### Density, formation energy and mean nearest-neighbour distance of crystals of space group I4_1/amd

For 13 crystals of space group I4_1/amd, the density, formation energy and mean nearest-neighbour distance given here were calculated with PBE, using VASP 6.6.1.

| crystal | density (g/cm³) | formation energy (eV/atom) | mean nearest-neighbour distance (Å) |
|---|---|---|---|
| Cu2Te | 6.707 | 0.16 | 2.5132 |
| ScAlAs2 | 4.617 | -0.69 | 2.6162 |
| Mn2AlO4 | 4.487 | -2.01 | 1.8669 |
| NaBiO2 | 7.160 | -1.34 | 2.4241 |
| LiAg | 5.798 | -0.23 | 2.8071 |
| ZrO2 | 4.674 | -3.45 | 2.0837 |
| SiO2 | 3.763 | -2.57 | 1.7726 |
| Al2Mo | 5.443 | -0.15 | 2.6410 |
| LaSi2 | 4.967 | -0.67 | 2.6202 |
| MgZnI4 | 4.725 | -0.39 | 3.2408 |
| In2AgGe2 | 6.713 | 0.17 | 2.8262 |
| ZrTiO4 | 4.474 | -3.19 | 1.8642 |
| LiIn2Ge2 | 5.258 | 0.04 | 2.8709 |

The formation energy is highest for In2AgGe2 and lowest for ZrO2, with values of 0.17 eV/atom and -3.45 eV/atom. Taken as a whole, the table shows a tendency for the mean nearest-neighbour distance to be larger in crystals whose formation energy is higher. For Cu2Te (formation energy 0.16 eV/atom, mean nearest-neighbour distance 2.5132 Å) and MgZnI4 (formation energy -0.39 eV/atom, mean nearest-neighbour distance 3.2408 Å), the tendency fails: the higher formation energy belongs to Cu2Te, yet its mean nearest-neighbour distance is smaller. SiO2 and ZrO2 form a further exception. The formation energy of SiO2 is higher (-2.57 eV/atom versus -3.45 eV/atom), while its mean nearest-neighbour distance (1.7726 Å) is smaller than that of ZrO2 (2.0837 Å). Among the 5 crystals that contain oxygen, the formation energy averages -2.51 eV/atom, while the others average -0.22 eV/atom. Densities from PBE are usually slightly too low, because the volumes it gives are slightly larger than measured.